Crystals of space group P-43m: minimum direct gap, elastic constant C44 and maximum zone-centre phonon frequency without LO shift

The table below lists the minimum direct gap, elastic constant C44 and maximum zone-centre phonon frequency without LO shift of 13 crystals of space group P-43m, all calculated with PBE in the unnamed code.

| crystal | minimum direct gap (eV) | C44 (GPa) | max. phonon at Γ, no LO shift (cm⁻¹) |
|---|---|---|---|
| Si7Ge | 0.418 | 72.48 | 490.75 |
| NbAu3Se4 | 0.962 | 13.28 | 257.30 |
| Al3BAs4 | 1.111 | 60.50 | 507.59 |
| Al3BP4 | 1.323 | 73.12 | 562.93 |
| SnC7 | 1.442 | 204.42 | 1153.18 |
| SiSn3C4 | 1.675 | 129.55 | 671.87 |
| NbAg3Se4 | 1.721 | 7.60 | 273.01 |
| Na3CuBr4 | 1.725 | 4.97 | 172.47 |
| Na3CuCl4 | 1.808 | 6.21 | 205.80 |
| Y3ZnTlP4 | 1.831 | 6.81 | 296.60 |
| Mg3ZnSe4 | 2.082 | 25.44 | 296.77 |
| Na3CuI4 | 2.136 | 3.98 | 154.34 |
| Al3BN4 | 3.369 | 196.31 | 750.14 |

The highest elastic constant C44 in the table belongs to SnC7 (204.42 GPa), the lowest to Na3CuI4 (3.98 GPa). The maximum zone-centre phonon frequency without LO shift tends to follow the elastic constant C44. Crystals whose elastic constant C44 is higher mostly show a higher maximum zone-centre phonon frequency without LO shift, though not in every case. The tendency does not hold for NbAu3Se4 and Y3ZnTlP4. Here the crystal with the higher elastic constant C44, NbAu3Se4 (13.28 GPa against 6.81 GPa), has the lower maximum zone-centre phonon frequency without LO shift: 257.30 cm⁻¹ against 296.60 cm⁻¹. It is useful to split the table. The 3 crystals that contain sodium average 5.05 GPa in elastic constant C44, while the others average 78.95 GPa.